### Table of volume per atom, density and lattice parameter c for crystals of space group C222 that contain arsenic

The table lists the volume per atom, density and lattice parameter c of 12 crystals of space group C222 that contain arsenic, as calculated with PET-OMAD-S in UPET 0.3.1. The mean atomic mass is derived from the chemical formula rather than from the calculations.

| crystal | volume per atom (Å³) | mean atomic mass (u) | density (g/cm³) | c (Å) |
|---|---|---|---|---|
| AlIn4SbAs6 | 28.1 | 88.1 | 5.21 | 6.13 |
| CdHgAs2P2 | 23.4 | 87.5 | 6.20 | 4.59 |
| In4Cu2AsPSe4 | 25.0 | 84.0 | 5.59 | 5.90 |
| AlGaIn4As6 | 26.3 | 83.8 | 5.28 | 5.94 |
| AlGa2In3As6 | 25.4 | 80.0 | 5.23 | 5.91 |
| AlIn4BAs6 | 24.4 | 78.9 | 5.37 | 5.78 |
| In6AsP5 | 25.9 | 76.6 | 4.92 | 5.91 |
| GaAlAs2 | 22.8 | 61.6 | 4.48 | 5.67 |
| Ga6SbAsP4 | 21.8 | 61.6 | 4.70 | 5.58 |
| Sc4Cu2AsPSe4 | 24.4 | 60.7 | 4.13 | 5.86 |
| Ga6AsP5 | 20.5 | 54.0 | 4.37 | 5.47 |
| Al6AsP5 | 20.8 | 32.6 | 2.60 | 5.50 |

In general, the lattice parameter c is larger where the volume per atom is larger. Not all crystals follow this pattern. For CdHgAs2P2, the volume per atom is 23.4 Å³ and thus larger than the 21.8 Å³ of Ga6SbAsP4, while the lattice parameter c of CdHgAs2P2 (4.59 Å) is smaller than that of Ga6SbAsP4 (5.58 Å).

Of the listed crystals, AlIn4SbAs6 has the largest lattice parameter c, at 6.13 Å, and CdHgAs2P2 the smallest, at 4.59 Å. No monotonic trend in lattice parameter c is found down the group in the series Al6AsP5 5.50 Å, Ga6AsP5 5.47 Å, In6AsP5 5.91 Å, in which only one element is varied.